Calculations with PET-OMat-S in UPET 0.3.1 yielded the lattice parameter a, minimum optical phonon frequency, density and maximum zone-centre phonon frequency without LO shift of 7 crystals of space group I-43m, which are listed below.

| crystal | a (Å) | min. optical phonon at Γ (cm⁻¹) | density (g/cm³) | max. phonon at Γ, no LO shift (cm⁻¹) |
|---|---|---|---|---|
| Na3SbSe4 | 7.5602 | 49.67 | 3.894 | 239 |
| Zn8Co5 | 8.7293 | 30.01 | 8.165 | 252 |
| Na3TaSe4 | 7.5413 | 46.11 | 4.381 | 255 |
| Na3NbSe4 | 7.5285 | 43.51 | 3.718 | 286 |
| Na3PSe4 | 7.3807 | 61.07 | 3.435 | 393 |
| Na3NbS4 | 7.2096 | 51.08 | 2.571 | 405 |
| Na3TaS4 | 7.2167 | 47.96 | 3.341 | 424 |

The highest minimum optical phonon frequency in the table is that of Na3PSe4, at 61.07 cm⁻¹, whereas Zn8Co5, at 30.01 cm⁻¹, has the lowest. The density tends to be lower where the minimum optical phonon frequency is higher, although the trend is not strict. Not all crystals follow this pattern. The minimum optical phonon frequency is higher for Na3SbSe4 (49.67 cm⁻¹) than for Na3NbSe4 (43.51 cm⁻¹), whereas the density of Na3SbSe4 (3.894 g/cm³) is higher than that of Na3NbSe4 (3.718 g/cm³).